For 13 crystals that contain zirconium, we calculated the elastic constant C12, elastic constant C44, Young's modulus and elastic constant C13 with PET-MAD-S 1.6+D3(BJ), using UPET. The results are collected in the table below.

| crystal | structure | C12 (GPa) | C44 (GPa) | Young's modulus (GPa) | C13 (GPa) |
|---|---|---|---|---|---|
| ZrPI | P3m1 | 24 | 10.9 | 52.33 | 7.8 |
| Zr3TiSe4S4 | P3m1 | 22 | 10.1 | 58.51 | 10.9 |
| ZrSiC2 | R3m | 76 | 26.6 | 159.86 | 97.3 |
| ZrSn4Se2S8 | P3m1 | 40 | 10.2 | 56.66 | 12.8 |
| ZrSn3Se4S4 | P3m1 | 36 | 11.3 | 57.30 | 12.1 |
| Zr3Si3N8 | R-3m | 194 | 71.4 | 220.61 | 147.2 |
| ZrHfSe4 | P-3m1 | 21 | 7.8 | 50.87 | 10.1 |
| CaZrS3 | R32 | 59 | 34.8 | 72.47 | 55.1 |
| Zr2HfSe3S3 | P3m1 | 24 | 9.4 | 58.44 | 10.5 |
| ZrSiC2 | P6_3mc | 89 | 55.4 | 186.09 | 115.8 |
| ZrSe2 | CdI2 type | 22 | 9.7 | 57.50 | 10.6 |
| ZrO2 | P4_2/nmc | 208 | 33.0 | 203.54 | 55.5 |
| NaLiZrMoO6 | R3 | 54 | 41.5 | 129.43 | 55.7 |

In general, the elastic constant C13 is higher where the Young's modulus is higher, with some exceptions. Zr2HfSe3S3 runs against this trend. Its Young's modulus is higher than that of ZrSn4Se2S8 (58.44 GPa against 56.66 GPa), yet its elastic constant C13 is lower (10.5 GPa against 12.8 GPa). The highest Young's modulus in the table belongs to Zr3Si3N8 (220.61 GPa), and the lowest to ZrHfSe4 (50.87 GPa). A mean Young's modulus of 188.85 GPa is found for the 3 crystals that contain silicon, compared with 79.70 GPa for the rest.